**Computed densities of states near the Fermi level for crystals that contain nitrogen**

The table lists the densities of states near the Fermi level of 10 crystals that contain nitrogen, calculated with WC in FLEUR MaX-R8.1. Structural relaxation was done separately, with PBE, before these calculations. The mean atomic mass is derived from the composition and does not depend on the calculations.

| crystal | structure | mean atomic mass (u) | DOS within 0.2 eV of the Fermi level (states/eV per atom) |
|---|---|---|---|
| Ti4NbN5 | C2/m | 35 | 0.43 |
| ZrN | NiAs type | 53 | 0.28 |
| WMoN2 | Pmm2 | 77 | 0.53 |
| ScTaN2 | P6_3/mmc | 63 | 0.02 |
| TaW3N4 | P-3m1 | 99 | 0.30 |
| ZrHfN2 | Pmmn | 74 | 0.31 |
| HfTiCN | R3m | 63 | 0.31 |
| Zr2HfTaN4 | P4mm | 75 | 0.34 |
| ScN | rock salt | 29 | 0.02 |
| TiMoN2 | P3m1 | 43 | 0.56 |

A mean density of states near the Fermi level of 0.43 states/eV per atom is found for the 3 crystals that contain titanium, against 0.26 states/eV per atom for the remaining ones. In this table, the mean atomic mass and the density of states near the Fermi level show no clear relation.